I ran r2SCAN+rVV10 calculations in VASP 6.6.1 for 9 crystals of two elements, and the table collects the resulting shear modulus, volume per atom and elastic constant C12.

| crystal | shear modulus (GPa) | volume per atom (Å³) | C12 (GPa) |
|---|---|---|---|
| SnO2 (fluorite) | 75.4 | 10.7 | 78 |
| HfC (zinc blende) | 40.1 | 15.8 | 159 |
| Mg2Sn (antifluorite) | 35.5 | 25.6 | 27 |
| GeH (P-3m1) | 19.9 | 17.0 | 28 |
| CdSe (wurtzite) | 13.9 | 28.6 | 48 |
| WO2 (P6_3/mmc) | 69.7 | 11.3 | 192 |
| BN (R3m) | 103.2 | 8.7 | 203 |
| MoB2 (P6/mmm) | 168.3 | 8.7 | 134 |
| HgS (P3_221) | 14.1 | 24.0 | 11 |

The shear modulus and the volume per atom broadly run in opposite directions here. A higher shear modulus usually means a smaller volume per atom, though not in every case. An example that does not fit is Mg2Sn against GeH: 35.5 GPa against 19.9 GPa in shear modulus, but 25.6 Å³ against 17.0 Å³ in volume per atom, so the volume per atom of Mg2Sn is larger.